Crystals of space group Pm that contain nitrogen: band gap and formation energy

Calculations with PBEsol in ABINIT gave the band gap and formation energy of the 15 crystals of space group Pm that contain nitrogen in this table. Unlike the other columns, the mean atomic mass comes from the formula, not from the calculations.

```
crystal,band gap (eV),formation energy (eV/atom),mean atomic mass (u)
GeSn5N8,0.3,0.1743,55.59
GaInSbN,0.0,0.0613,80.08
SiGeSn4N8,0.9,-0.0385,49.12
Al2In2PN3,0.0,-0.3523,44.57
Al2B2P3N,0.0,-0.3889,22.81
AlGa2BP2N2,0.0,-0.4164,33.40
Al2GaBP2N2,0.8,-0.5844,28.06
Y2GaInN4,0.6,-0.8814,52.30
Sc2GaInN4,1.6,-1.0238,41.31
HfSi4GeN8,2.8,-1.0451,33.97
Ca12As3PN4,0.9,-1.1711,39.64
Al5Ga3N8,3.2,-1.1777,28.51
HfSi2N4,2.4,-1.2310,41.53
Y2AlBN4,0.3,-1.2586,33.95
K2PNO6,3.0,-1.5633,21.92
```

As a tendency, the formation energy is lower where the band gap is larger. The tendency does not hold for Sc2GaInN4 against Y2AlBN4. With a band gap of 1.6 eV against 0.3 eV, Sc2GaInN4 still has a formation energy of −1.0238 eV/atom, which is higher than the −1.2586 eV/atom of Y2AlBN4.